Maximum atomic spin moments of crystals of space group P-3m1

For 10 crystals of space group P-3m1, the table gives the maximum atomic spin moments. These are calculated values, obtained with r2SCAN in VASP. The crystal structures used here had been relaxed beforehand with PBE. The mean atomic mass column is read off the formula of each crystal and was not calculated.

```json
[
  {"crystal": "Rb4CoAuC4", "max. spin moment of an atom (μB)": 0.99, "mean atomic mass (u)": 64.58},
  {"crystal": "MgVAsP", "max. spin moment of an atom (μB)": 1.09, "mean atomic mass (u)": 45.29},
  {"crystal": "Hf4Cr2BN", "max. spin moment of an atom (μB)": 3.04, "mean atomic mass (u)": 105.35},
  {"crystal": "Mn3CdTe4", "max. spin moment of an atom (μB)": 4.34, "mean atomic mass (u)": 98.45},
  {"crystal": "HfVN2", "max. spin moment of an atom (μB)": 1.46, "mean atomic mass (u)": 64.36},
  {"crystal": "MnCuTe2", "max. spin moment of an atom (μB)": 4.12, "mean atomic mass (u)": 93.42},
  {"crystal": "Ba2TiVS6", "max. spin moment of an atom (μB)": 0.57, "mean atomic mass (u)": 56.58},
  {"crystal": "ScMnAu2O4", "max. spin moment of an atom (μB)": 3.94, "mean atomic mass (u)": 69.73},
  {"crystal": "CoRu5", "max. spin moment of an atom (μB)": 1.73, "mean atomic mass (u)": 94.05},
  {"crystal": "Mn2CdTe3", "max. spin moment of an atom (μB)": 4.36, "mean atomic mass (u)": 100.85}
]
```

Crystals with a larger maximum atomic spin moment mostly have a higher mean atomic mass as well. Mn3CdTe4 and Hf4Cr2BN go against this. Although Mn3CdTe4 has the larger maximum atomic spin moment of the two (4.34 μB and 3.04 μB), its mean atomic mass of 98.45 u is lower than the 105.35 u of Hf4Cr2BN. The maximum atomic spin moment ranges from 0.57 μB for Ba2TiVS6 up to 4.36 μB for Mn2CdTe3.